Point defects in crystals that contain tin and their maximum gap near the Fermi level and distance to the site's neighbours

Here we look at 13 point defects in crystals that contain tin. For each one, r2SCAN calculations in the unnamed plane-wave code gave the maximum gap near the Fermi level and distance to the site's neighbours shown in the table.

| crystal | crystal structure | defect | max. gap near the Fermi level (eV) | mean distance to neighbours (Å) |
|---|---|---|---|---|
| Mg2SiSnO6 | R3 | Al-doped, cell of 70 atoms | 4.374 | 1.9206 |
| MgSnO3 | R-3 | 12.5% Al | 3.532 | 1.9434 |
| MgCdSn2O6 | R3 | Nb-doped, cell of 40 atoms | 2.548 | 2.0240 |
| SiGeSn2O8 | Cmm2 | Sb-doped, cell of 48 atoms | 1.893 | 2.0412 |
| Sr2SnO4 | Cmce | Pb-doped, cell of 28 atoms | 2.969 | 2.1454 |
| WSnO5 | Cm | In-doped, cell of 42 atoms | 1.627 | 2.1614 |
| SnO2 | rutile | 25% Na | 1.089 | 2.2414 |
| Cu2SnS3 | Cc | 25% Zn | 0.260 | 2.3597 |
| Si3Ge4Sn | P-43m | Ga-doped, cell of 32 atoms | 0.544 | 2.4165 |
| Si5Ge6Sn | C2 | Ga-doped, cell of 48 atoms | 0.633 | 2.4388 |
| SrSnO3 | Imma | Cl-doped, cell of 40 atoms | 2.044 | 2.4624 |
| Ga4SnSb2Te | I-42m | As-doped, cell of 32 atoms | 0.402 | 2.5041 |
| Sn2Pb4Te5Se | P3m1 | Au-doped, cell of 36 atoms | 0.595 | 3.1306 |

Start with the extremes: the maximum gap near the Fermi level is largest for Al-doped Mg2SiSnO6, at 4.374 eV, and smallest for Cu2SnS3 with 25% Zn, at 0.260 eV. Where the maximum gap near the Fermi level is larger, the distance to the site's neighbours is usually smaller. SnO2 with 25% Na and Cl-doped SrSnO3 break the rule: Cl-doped SrSnO3 has a larger maximum gap near the Fermi level (2.044 eV against 1.089 eV) and still a larger distance to the site's neighbours (2.4624 Å against 2.2414 Å). The 3 crystals that contain magnesium have a mean maximum gap near the Fermi level of 3.485 eV, the others one of 1.206 eV.